# A look at gap between filled and empty levels and maximum atomic spin moment in point defects in crystals that contain bromine

Here are 10 point defects in crystals that contain bromine with their gap between filled and empty levels and maximum atomic spin moment. Every value comes from an HSE06@PBE calculation run in GPAW. Before these calculations, the structures had been relaxed with PBEsol.

| crystal | crystal structure | defect | gap between filled and empty levels (eV) | max. spin moment of an atom (μB) |
|---|---|---|---|---|
| NbSe2Br2 | – | Hf-doped, sheet, cell of 30 atoms | 1.638 | 0.535 |
| Cs2PdBr4 | P4/mmm | Se-doped, cell of 28 atoms | 1.385 | 0.329 |
| K2SnBr6 | P2_1/c | 4.17% Se | 1.720 | 0.329 |
| PbBrF | P4/nmm | Te-doped, cell of 24 atoms | 0.797 | 0.303 |
| Ba2BrClF2 | P4mm | H interstitial, cell of 25 atoms | 2.954 | 0.220 |
| Hg3Te2Br2 | I2_13 | Sb-doped, cell of 28 atoms | 0.728 | 0.186 |
| BaBrF | P4/nmm | F vacancy, cell of 23 atoms | 1.091 | 0.028 |
| Li2IBr | P3m1 | Br vacancy, cell of 35 atoms | 1.120 | 0.027 |
| CaBrF | P4/nmm | Br vacancy, cell of 23 atoms | 0.615 | 0.024 |
| NaBr | rock salt | Br vacancy, cell of 31 atoms | 0.404 | 0.012 |

Crystals with a larger gap between filled and empty levels tend to have a larger maximum atomic spin moment as well, though not in every case. The trend does not hold for the H interstitial in Ba2BrClF2 and Se-doped Cs2PdBr4. With 2.954 eV against 1.385 eV, the H interstitial in Ba2BrClF2 is the one whose gap between filled and empty levels is larger, but its maximum atomic spin moment is smaller (0.220 μB against 0.329 μB). The Br vacancy in Li2IBr and Te-doped PbBrF break the pattern too: the Br vacancy in Li2IBr has the larger gap between filled and empty levels (1.120 eV against 0.797 eV), yet its maximum atomic spin moment is smaller than that of Te-doped PbBrF (0.027 μB against 0.303 μB). Of all the crystals here, Hf-doped NbSe2Br2 has the largest maximum atomic spin moment (0.535 μB) and the Br vacancy in NaBr the smallest (0.012 μB).